We calculate the volume per atom and density of 12 crystals of space group P-1 with rVV10 in the unnamed plane-wave code and collect the values in the table below. We obtain the mean atomic mass from the formula, not from the calculations.

```
crystal	mean atomic mass (u)	volume per atom (Å³)	density (g/cm³)
H16C11S2	7.32	8.763	1.4
H16Se2C11	10.56	9.280	1.9
H5C9Cl	9.91	10.277	1.6
H5C9SClO	11.57	10.950	1.8
H2C8SNF3	13.41	11.679	1.9
PdPtS4O10	36.86	14.724	4.2
PdPtSe4O10	48.59	14.840	5.4
P2H2C9S2Cl2	18.06	15.098	2.0
PdPtTe4O10	60.74	15.256	6.6
FeC2S2N2	24.57	15.618	2.6
C4S3Cl4	26.00	20.313	2.1
ZrHfSe6	92.94	24.604	6.3
```

The table shows a tendency for the mean atomic mass to increase with the density. H16Se2C11 and H5C9SClO go against this tendency: H16Se2C11 has the higher density (1.9 g/cm³ against 1.8 g/cm³), yet its mean atomic mass is lower (10.56 u against 11.57 u). Why is H5C9SClO less dense despite its heavier atoms? Each atom of H5C9SClO occupies 10.950 Å³, while an atom of H16Se2C11 occupies 9.280 Å³, and this larger volume outweighs the higher mass. The mean density is 1.9 g/cm³ for the 8 crystals that contain carbon and 5.6 g/cm³ for all others.